### Birefringence, refractive index, static permittivity and mean nearest-neighbour distance of crystals of space group I-4, calculated values

Calculations with PBEsol in VASP supply the birefringence, refractive index, static permittivity and mean nearest-neighbour distance of the 11 crystals of space group I-4 shown below.

| crystal | birefringence, extraordinary less ordinary index | long-wavelength refractive index | static relative permittivity | mean nearest-neighbour distance (Å) |
|---|---|---|---|---|
| YTaGe2O8 | −0.087 | 2.2 | 21.27 | 1.842 |
| CaAl2S4 | −0.075 | 2.3 | 10.05 | 2.335 |
| Ga2CdS4 | −0.001 | 2.5 | 9.40 | 2.319 |
| Mg2SiGeN4 | 0.084 | 2.2 | 9.05 | 1.855 |
| NaAgRe2O8 | 0.040 | 2.0 | 8.44 | 1.874 |
| Li2LuYF8 | 0.033 | 1.5 | 8.05 | 1.946 |
| AlPS4 | 0.037 | 2.3 | 7.93 | 2.092 |
| LiH2N | 0.019 | 1.7 | 6.51 | 1.291 |
| BeTeO4 | 0.057 | 1.8 | 5.63 | 1.661 |
| AlNO4 | −0.006 | 1.7 | 5.19 | 1.441 |
| SiGeO4 | 0.012 | 1.6 | 4.54 | 1.649 |

Crystals with a larger mean nearest-neighbour distance tend, on the whole, to have a higher refractive index as well. Compare Li2LuYF8 and BeTeO4: the mean nearest-neighbour distance is larger for Li2LuYF8 (1.946 Å against 1.661 Å), whereas the refractive index of Li2LuYF8 is lower (1.5 against 1.8). This does not follow the tendency. The largest mean nearest-neighbour distance in the table belongs to CaAl2S4 (2.335 Å). The smallest is that of LiH2N (1.291 Å).